## Change in volume per atom, distance to the site's neighbours, maximum gap near the Fermi level and substitution energy of point defects in crystals that contain oxygen

Calculations with PBEsol in VASP 6.6.1 give the change in volume per atom, distance to the site's neighbours, maximum gap near the Fermi level and substitution energy shown here. The set holds 7 point defects in crystals that contain oxygen.

| crystal | crystal structure | defect | change in volume (%) | mean distance to neighbours (Å) | max. gap near the Fermi level (eV) | substitution energy (eV) |
|---|---|---|---|---|---|---|
| SrHfO3 | I4/mcm | Ca-doped, cell of 30 atoms | -0.90 | 2.6662 | 4.129 | 0.3 |
| Zr3HfO8 | I-42m | Nb-doped, cell of 24 atoms | -0.62 | 2.0063 | 3.331 | 3.3 |
| Mg2GeSnO6 | R3 | Si-doped, cell of 40 atoms | -1.18 | 1.8348 | 3.217 | -2.7 |
| NaScO2 | R-3m | Cd-doped, +4.5% biaxial strain in the (0001) plane, cell of 28 atoms | 1.68 | 2.5616 | 2.687 | 3.2 |
| LiIO3 | P6_3 | Pb-doped, cell of 30 atoms | 11.72 | 2.4461 | 2.126 | 4.5 |
| MgZnO2 | R3m | La-doped, cell of 32 atoms | 4.99 | 2.2370 | 1.150 | 0.4 |
| W3MoO12 | Pmm2 | Nb-doped, cell of 32 atoms | 1.10 | 1.9285 | 0.612 | -0.1 |

In most cases, the substitution energy is higher when the change in volume per atom is larger. This is a tendency, not a law. One exception is La-doped MgZnO2 compared with Nb-doped Zr3HfO8. The change in volume per atom of La-doped MgZnO2 is larger (4.99 % against -0.62 %). Its substitution energy, 0.4 eV, is still lower than the 3.3 eV of Nb-doped Zr3HfO8. Of all the crystals here, Pb-doped LiIO3 has the largest change in volume per atom. Its value is 11.72 %. The smallest change in volume per atom is that of Si-doped Mg2GeSnO6, -1.18 %.

Two points about the defects. They are neutral, and their energies assume atoms are exchanged with the pure elements.